Point defects in crystals that contain sodium, computed change in volume per atom and distance to the site's neighbours

Calculations with PBE in SIESTA were carried out for 10 point defects in crystals that contain sodium. The table gives the resulting change in volume per atom and distance to the site's neighbours.

| crystal | crystal structure | defect | change in volume (%) | mean distance to neighbours (Å) |
|---|---|---|---|---|
| NaScI2N2 | P4/mbm | 12.5% S | -3.928 | 2.6161 |
| NaF | rock salt | Ba-doped, cell of 32 atoms | 10.404 | 2.5590 |
| NaHF2 | R-3m | Ca-doped, cell of 32 atoms | 5.168 | 2.3095 |
| Na3ClO | Pm-3m | 12.5% P | 7.837 | 2.5447 |
| Na2Te | Pnma | P-doped, cell of 24 atoms | -2.503 | 3.1448 |
| NaBiH6 | R-3 | Sn-doped, cell of 32 atoms | -4.065 | 1.8709 |
| RbNaH2 | P4/mmm | Cs-doped, cell of 32 atoms | 2.171 | 2.9074 |
| NaInRe2O8 | I-4 | N-doped, cell of 24 atoms | -8.640 | 1.7607 |
| Na2Ag2TeSe | P4mm | As-doped, cell of 24 atoms | -0.022 | 2.9618 |
| NaYF4 | R-3m | 25% O | 2.230 | 2.6177 |

The distance to the site's neighbours and the change in volume per atom do not appear to be related in any clear way here. The largest change in volume per atom in the table belongs to Ba-doped NaF, at 10.404 %. The smallest belongs to N-doped NaInRe2O8, at -8.640 %.